### Maximum gap near the Fermi level, outward shift of the neighbours and maximum shift of a host atom of point defects in crystals that contain oxygen

Here we have 11 point defects in crystals that contain oxygen, and for each one the maximum gap near the Fermi level, outward shift of the neighbours and maximum shift of a host atom were calculated with PBEsol, using the unnamed code.

```
crystal,crystal structure,defect,max. gap near the Fermi level (eV),mean outward shift of neighbours (Å),max. shift of a host atom (Å)
TiSi2O6,C222,"Si-on-Ti antisite, cell of 36 atoms",4.11,-0.162,0.24
ZrTi3O8,P2,"Ti vacancy (site 1 of 3), cell of 23 atoms",1.96,0.181,0.71
GaCuW2O8,P2,"W vacancy (4-fold site), cell of 23 atoms",1.71,0.173,0.35
HfO2,Pca2_1,"O vacancy (3-fold site), cell of 23 atoms",2.61,0.002,0.07
ZrHfSi2O8,I-4m2,"Zr vacancy, cell of 47 atoms",4.43,0.140,0.25
ZrHfO4,P2_1/m,"Hf vacancy, cell of 23 atoms",3.24,0.066,0.31
MoPbO4,I4_1/a,"Pb vacancy, cell of 23 atoms",1.80,0.228,0.67
LiTa2AgO6,R3,"O vacancy (4-fold site), cell of 39 atoms",0.90,-0.158,0.81
CsNbWO6,Imma,"W vacancy, cell of 35 atoms",2.19,0.433,0.58
TaVAl2O8,Cm,"O vacancy (site 7 of 8), cell of 35 atoms",2.15,0.306,0.31
CdSiSnO5,C2/c,"Si-on-Sn antisite, cell of 48 atoms",2.06,-0.221,0.27
```

On the whole, the larger the maximum shift of a host atom, the smaller the maximum gap near the Fermi level, as a rule rather than without fail. Compare the Ti vacancy in ZrTi3O8 with the W vacancy in GaCuW2O8. The maximum shift of a host atom is larger for the Ti vacancy in ZrTi3O8 (0.71 Å against 0.35 Å), but the maximum gap near the Fermi level of the Ti vacancy in ZrTi3O8 is larger (1.96 eV against 1.71 eV).